A table of volume per atom and density for crystals that contain hafnium

Each row is one of 10 crystals that contain hafnium, and the columns give its volume per atom and density as calculated with MACE-MPA-0 using MACE.

| crystal | structure | volume per atom (Å³) | density (g/cm³) |
|---|---|---|---|
| Hf2Ti2NbN5 | Cm | 10.79 | 9.473 |
| ZrHf3Si4 | Pmm2 | 17.89 | 8.576 |
| HfTa3Se5O3 | Pmm2 | 20.00 | 8.053 |
| Hf2SiSnO8 | Immm | 11.41 | 7.661 |
| Hf2Ti3O10 | C2/m | 10.02 | 7.299 |
| ZrHf2VO8 | Cmmm | 12.35 | 7.029 |
| HfTiTaVSi8 | Cm | 14.57 | 6.485 |
| HfTiV2Si4 | Pm | 14.44 | 6.334 |
| Zr2HfNbO8 | Cmm2 | 12.93 | 6.229 |
| Ca3HfSnO7 | I4mm | 13.99 | 5.236 |

In this table, volume per atom and density show no clear relation. In g/cm³, density is 1.6605 times the mean atomic mass in u divided by the volume per atom in Å³. The largest volume per atom in the table belongs to HfTa3Se5O3 (20.00 Å³), the smallest to Hf2Ti3O10 (10.02 Å³).